**Calculated defect formation energy, maximum shift of a host atom and outward shift of the neighbours of point defects in crystals that contain selenium**

We calculated the defect formation energy, maximum shift of a host atom and outward shift of the neighbours of 9 point defects in crystals that contain selenium with PET-OMat-S in UPET. The table collects the results.

```
crystal	crystal structure	defect	defect formation energy (eV)	max. shift of a host atom (Å)	mean outward shift of neighbours (Å)
HfSiSe	Pmmn	Se-on-Hf antisite, −1% biaxial strain in the (100) plane, cell of 24 atoms	4.142	0.18	0.1
AlTlSeS	R3m	Al-on-Se antisite, cell of 28 atoms	3.065	0.18	0.2
ZnBeSe2	P3m1	Be vacancy, cell of 35 atoms	2.856	0.26	0.0
Zn2TeSe	P-4m2	Te vacancy, cell of 31 atoms	2.691	0.86	-0.1
Ga2FeSe4	P-42m	Se vacancy, cell of 27 atoms	2.552	0.61	-0.5
Hf3Te2Se2S2	–	Te vacancy, sheet, cell of 26 atoms	2.156	0.33	0.3
CdSnTeSe	R3m	Se vacancy, cell of 27 atoms	2.003	0.58	-0.1
Bi4Te5Se	–	Te vacancy (site 1 of 3), sheet, cell of 19 atoms	1.537	0.45	-0.1
GaSe	–	Se vacancy (site 2 of 3), sheet, cell of 35 atoms	1.423	0.49	-0.2
```

Crystals with a larger outward shift of the neighbours tend to have a smaller maximum shift of a host atom. Against this tendency, the Te vacancy in Zn2TeSe has a larger outward shift of the neighbours than the Se vacancy in GaSe (-0.1 Å and -0.2 Å) and still a larger maximum shift of a host atom (0.86 Å and 0.49 Å). Likewise, the Te vacancy in Hf3Te2Se2S2 has a larger outward shift of the neighbours than the Se-on-Hf antisite in HfSiSe (0.3 Å vs. 0.1 Å) but a larger maximum shift of a host atom (0.33 Å vs. 0.18 Å). The outward shift of the neighbours ranges from -0.5 Å for the Se vacancy in Ga2FeSe4 to 0.3 Å for the Te vacancy in Hf3Te2Se2S2.